The maximum atomic spin moment and maximum atomic orbital moment of point defects in crystals that contain oxygen, as calculated

The table below gives the maximum atomic spin moment and maximum atomic orbital moment of 13 point defects in crystals that contain oxygen, as calculated with PBEsol+SOC in VASP 6.6.1. Before these calculations, the structures were relaxed with PBEsol.

| crystal | crystal structure | defect | max. spin moment of an atom (μB) | max. orbital moment of an atom (μB) |
|---|---|---|---|---|
| LaNbO4 | I4_1/a | 25% Ce | 0.9 | 0.596 |
| BaNiO3 | P6_3mc | Co-doped, cell of 30 atoms | 0.6 | 0.401 |
| HfSiO4 | I4_1/amd | 25% Re | 2.1 | 0.114 |
| LaAlO3 | R-3c | V-doped, cell of 40 atoms | 1.8 | 0.029 |
| ZrO2 | P4_2/nmc | Gd-doped, cell of 24 atoms | 6.6 | 0.027 |
| La2TaNbO8 | C2 | As-doped, cell of 24 atoms | 0.3 | 0.026 |
| Bi2SeO2 | I4/mmm | Gd-doped, cell of 25 atoms | 6.7 | 0.025 |
| Zr2N2O | Immm | 25% V, +3% biaxial strain in the (100) plane | 0.9 | 0.022 |
| Mg2VO4 | spinel | Sc-doped, cell of 28 atoms | 0.8 | 0.021 |
| MoO3 | P2_1/c | Rh-doped, cell of 32 atoms | 1.1 | 0.019 |
| BaTiO3 | R3m | Gd-doped, cell of 35 atoms | 6.7 | 0.013 |
| CaV2O6 | C2/m | Ti-doped, cell of 27 atoms | 0.4 | 0.002 |
| BaZrO3 | cubic perovskite | 4.17% P | 0.3 | 0.002 |

When the crystals are compared by maximum atomic orbital moment and by maximum atomic spin moment, no clear connection between the two is found.